**Table: volume per atom, Poisson's ratio and elastic constant C12 of crystals of space group R-3m**

Using VASP 6.6.1 at the PBE level, we calculated the volume per atom, Poisson's ratio and elastic constant C12 of 7 crystals of space group R-3m. The values are listed below.

| crystal | volume per atom (Å³) | Poisson's ratio | C12 (GPa) |
|---|---|---|---|
| TlSbTe2 | 34.8 | 0.245 | 14.2 |
| SiSn | 27.8 | 0.227 | 31.1 |
| ZrGeN2 | 13.1 | 0.245 | 77.8 |
| LiPO2 | 9.9 | 0.285 | 86.4 |
| B6Sb | 10.4 | 0.171 | 107.2 |
| TiAlC2 | 10.0 | 0.309 | 139.0 |
| GaInN2 | 11.4 | 0.356 | 178.4 |

- Crystals with a higher elastic constant C12 tend to have a smaller volume per atom, although the trend is not perfect.
- GaInN2 and LiPO2 go against this tendency. The elastic constant C12 is higher for GaInN2 (178.4 GPa) than for LiPO2 (86.4 GPa), whereas the volume per atom of GaInN2, 11.4 Å³, is larger than that of LiPO2, 9.9 Å³.
- GaInN2 has the highest elastic constant C12 in the table, at 178.4 GPa, whereas the lowest elastic constant C12 belongs to TlSbTe2, at 14.2 GPa.